## Crystals with the rock-salt structure: calculated density and lattice parameter a

The density and lattice parameter a given below for 15 crystals with the rock-salt structure come from calculations with WC in Quantum ESPRESSO. Unlike the other columns, the mean atomic mass comes straight from the chemical formula and was not calculated.

```json
[
  {"crystal": "KF", "mean atomic mass (u)": 29.0, "density (g/cm³)": 2.57, "a (Å)": 5.3145},
  {"crystal": "KI", "mean atomic mass (u)": 83.0, "density (g/cm³)": 3.16, "a (Å)": 7.0386},
  {"crystal": "ScS", "mean atomic mass (u)": 38.5, "density (g/cm³)": 3.73, "a (Å)": 5.1552},
  {"crystal": "CaTe", "mean atomic mass (u)": 83.8, "density (g/cm³)": 4.46, "a (Å)": 6.2960},
  {"crystal": "SrTe", "mean atomic mass (u)": 107.6, "density (g/cm³)": 4.98, "a (Å)": 6.5953},
  {"crystal": "SrO", "mean atomic mass (u)": 51.8, "density (g/cm³)": 5.11, "a (Å)": 5.1262},
  {"crystal": "LaP", "mean atomic mass (u)": 84.9, "density (g/cm³)": 5.26, "a (Å)": 5.9845},
  {"crystal": "BeTe", "mean atomic mass (u)": 68.3, "density (g/cm³)": 6.01, "a (Å)": 5.3234},
  {"crystal": "ZrC", "mean atomic mass (u)": 51.6, "density (g/cm³)": 6.70, "a (Å)": 4.6772},
  {"crystal": "LaTe", "mean atomic mass (u)": 133.3, "density (g/cm³)": 6.76, "a (Å)": 6.3968},
  {"crystal": "GaSb", "mean atomic mass (u)": 95.7, "density (g/cm³)": 6.86, "a (Å)": 5.7028},
  {"crystal": "SnAs", "mean atomic mass (u)": 96.8, "density (g/cm³)": 6.91, "a (Å)": 5.7094},
  {"crystal": "LaN", "mean atomic mass (u)": 76.5, "density (g/cm³)": 6.98, "a (Å)": 5.2595},
  {"crystal": "SnSb", "mean atomic mass (u)": 120.2, "density (g/cm³)": 7.07, "a (Å)": 6.0896},
  {"crystal": "CdO", "mean atomic mass (u)": 64.2, "density (g/cm³)": 8.17, "a (Å)": 4.7081}
]
```

KI stands out with the largest lattice parameter a, 7.0386 Å, whereas the smallest value, 4.6772 Å, is found for ZrC. On the whole, crystals with a larger lattice parameter a also tend to have a higher mean atomic mass, although the trend is not without exceptions. KF and CdO go against this tendency: with a lattice parameter a of 5.3145 Å, KF exceeds CdO (4.7081 Å) in this respect, yet its mean atomic mass, 29.0 u, is lower than that of CdO, 64.2 u. The same holds for KI relative to SnAs, where the lattice parameter a is larger for KI (7.0386 Å versus 5.7094 Å) while the mean atomic mass is lower for KI, at 83.0 u against 96.8 u. The 4 crystals that contain tellurium have a mean lattice parameter a of 6.1529 Å, compared with 5.5241 Å for the others.